**Table of Debye temperature, Young's modulus and maximum zone-centre phonon frequency without LO shift: crystals that contain silicon**

Calculated values of Debye temperature, Young's modulus and maximum zone-centre phonon frequency without LO shift follow for 13 crystals that contain silicon. Method: MACE-MPA-0. Program: MACE.

```
crystal,structure,elastic Debye temperature (K),Young's modulus (GPa),"max. phonon at Γ, no LO shift (cm⁻¹)"
FeSiAs,half-Heusler,165.54,25.3,191.4
Pt6Si2Ge,P31m,217.69,112.7,380.6
Co2PdRu2Si10,R3m,288.87,67.0,357.1
Si3SnO8,P1,318.15,40.4,1112.1
Pd2SiGe,P2_1/m,326.12,132.1,300.4
Zr2HfNiSi4,Pm,371.82,142.6,395.1
TiTa2SiC2,I4mm,406.88,210.7,534.6
NbNiSi,half-Heusler,440.37,185.9,296.2
Ti3Ni3Si2Ge,P-62m,476.72,185.0,374.5
V3MoSi2,Fmm2,505.44,214.8,321.6
TiTa2Si4Ge2,C2,534.95,324.1,363.8
W2Mo2Si5Ge3,Amm2,583.27,397.6,380.1
ZrVMoSi6,P2,655.88,300.2,395.4
```

The maximum zone-centre phonon frequency without LO shift and the Debye temperature appear unrelated across this table. For Pt6Si2Ge and W2Mo2Si5Ge3 the maximum zone-centre phonon frequency without LO shift is nearly equal, 380.6 cm⁻¹ against 380.1 cm⁻¹, whilst the Debye temperature is 217.69 K against 583.27 K. At the top of the range in maximum zone-centre phonon frequency without LO shift stands Si3SnO8, with 1112.1 cm⁻¹. At the bottom stands FeSiAs, with 191.4 cm⁻¹.